# Crystals of space group P2_1 and their calculated mean nearest-neighbour distance, density and band gap

These 13 crystals of space group P2_1 are listed with their mean nearest-neighbour distance, density and band gap, which we calculated with LDA in CP2K 2026.2. Mean atomic mass is read off the composition, so it is not a result of the runs.

```
crystal    mean nearest-neighbour distance (Å)  density (g/cm³)  band gap (eV)  mean atomic mass (u)
SbP                                     2.5562            5.443           0.00                    76
InNi2Sb                                 2.4970            9.290           0.00                    88
Ge5Sn                                   2.4761            6.261           0.30                    80
AsP                                     2.3582            4.589           0.00                    53
CoNiSi2                                 2.3002            6.872           0.00                    43
Co2SiGe                                 2.2971            8.302           0.00                    55
FeNiSi2                                 2.2715            6.748           0.00                    43
ScGaInN3                                1.9976            5.644           2.18                    45
Si3GeC2                                 1.9667            3.925           0.00                    30
ScAlInN3                                1.9542            4.929           2.61                    38
AlGaInN3                                1.9302            5.845           1.81                    42
Zn2SiGeN4                               1.8248            5.694           3.10                    36
ZnTeH4N2                                1.3564            3.855           2.50                    28
```

- Looking at mean nearest-neighbour distance, the range runs from 1.3564 Å for ZnTeH4N2 up to 2.5562 Å for SbP.
- On the whole, the crystals with a higher mean atomic mass are also the ones with a larger mean nearest-neighbour distance.
- Take AlGaInN3 and Si3GeC2: the mean atomic mass is higher for AlGaInN3 (42 u against 30 u), but the mean nearest-neighbour distance is smaller (1.9302 Å against 1.9667 Å).